**Fermi velocity, density of states near the Fermi level and shear modulus of crystals of three elements**

The following table contains calculated values: the Fermi velocity, density of states near the Fermi level and shear modulus of 10 crystals of three elements, obtained with PBEsol in the unnamed code.

```
crystal  structure  mean Fermi velocity (×10⁵ m/s)  DOS within 0.2 eV of the Fermi level (states/eV per atom)  shear modulus (GPa)
MoGeO2        R-3m                            6.22                                                       0.33                82.91
In2SbAs      P-4m2                            9.59                                                       0.41                22.35
TiAlPt2       P4mm                            3.12                                                       0.52                46.89
V2AlC          R3m                            3.24                                                       0.53               139.14
HfNbC          R3m                            3.89                                                       0.65                50.82
Cu2RuMo     P4/mmm                            3.55                                                       0.72                77.30
TiCuAg        P3m1                            3.37                                                       0.83                29.78
Co2RuMo     P4/mmm                            3.29                                                       0.85               168.62
NbPtMo2     P4/mmm                            5.19                                                       1.01                76.17
ZnNiRu2     P4/mmm                            3.11                                                       1.29                55.97
```

For this set, the Fermi velocity and the shear modulus appear to be unrelated. The shear modulus ranges from 22.35 GPa for In2SbAs to 168.62 GPa for Co2RuMo.